For 7 crystals that contain oxygen, I calculated the band gap and mean nearest-neighbour distance with PBE in GPAW. The results are in the table below. Please bear in mind that some of these crystals exist only on paper, and calculations of this kind cannot show whether all of them can be made.

\begin{tabular}{lrrr}
\hline
crystal & structure & band gap (eV) & mean nearest-neighbour distance (Å) \\
\hline
Ti2SnO6 & C2 & 3.58 & 1.8342 \\
BaSrTiSnO6 & Pmmm & 2.42 & 2.1723 \\
Ba2ScNbO6 & P4/mmm & 0.53 & 2.1845 \\
CuAuO & Cmme & 0.18 & 1.9461 \\
CaCo4O8 & R-3m & 0.00 & 1.9359 \\
Na2GeSnO4 & P-6m2 & 0.00 & 2.1294 \\
CoO & P4\_2/mmc & 0.00 & 1.8849 \\
\hline
\end{tabular}

BaSrTiSnO6 and Ba2ScNbO6 have nearly the same mean nearest-neighbour distance (2.1723 Å and 2.1845 Å) but clearly different values of band gap (2.42 eV and 0.53 eV). Across these crystals, the mean nearest-neighbour distance and the band gap vary without any clear relation to each other. The mean band gap is 2.00 eV for the 3 crystals that contain tin, against 0.18 eV for the rest.